Below are the change in volume per atom and distance to the site's neighbours of 17 point defects in crystals that contain tellurium. They were calculated with UPET, using PET-MAD-S 1.6+D3(BJ).

```
crystal      crystal structure                                                                defect  change in volume (%)  mean distance to neighbours (Å)
Zn3Cd3TeS5                P3m1                                            Al-doped, cell of 36 atoms                   0.8                            2.327
LiGaTe2                    R3m                                                              7.69% Hg                   1.1                            2.825
Mo4Te3Se2S3                 Cm                                                               16.7% I                   0.5                            2.788
WTeS                       R3m                                            Cl-doped, cell of 36 atoms                   0.5                            2.519
Sb2TeSe2                  R-3m                                                              12.5% Mg                  -2.5                            2.903
ZnCdHgTe3                   P1                                            As-doped, cell of 36 atoms                  -1.4                            2.483
WMoTeS3                   P3m1                                            Se-doped, cell of 36 atoms                   0.7                            2.532
Ga2TeSe                    R3m  Cl-doped, −0.5% biaxial strain in the (0001) plane, cell of 28 atoms                   0.2                            2.625
BiSbTe3                    R3m                                                                25% Pb                  -0.2                            3.197
ZnCdTe2                    R3m                                                                25% Al                  -1.5                            2.672
GaIn3Te2Se2               P3m1                                            Pb-doped, cell of 32 atoms                   1.2                            2.851
HgTe               zinc blende                                            Cu-doped, cell of 32 atoms                  -2.4                            2.561
CdHg3Te4                  Pmm2                                            Al-doped, cell of 32 atoms                  -0.7                            2.654
BiSbTe2Se                  R3m                                                              7.69% As                  -0.2                            2.960
In3CuP2Te2               P-4m2                                            Ge-doped, cell of 32 atoms                   0.7                            2.557
W4TeSe6S                  P3m1                                             I-doped, cell of 48 atoms                   0.1                            2.728
Sb2Te2Se                   P-1                                            Cl-doped, cell of 30 atoms                   1.0                            3.135
```

In these results, change in volume per atom and distance to the site's neighbours did not appear to be related in any clear way. The calculated distance to the site's neighbours was largest for BiSbTe3 with 25% Pb (3.197 Å) and smallest for Al-doped Zn3Cd3TeS5 (2.327 Å). Of the entries, 4 contain antimony. Their mean distance to the site's neighbours was 3.049 Å, compared with 2.625 Å for the others.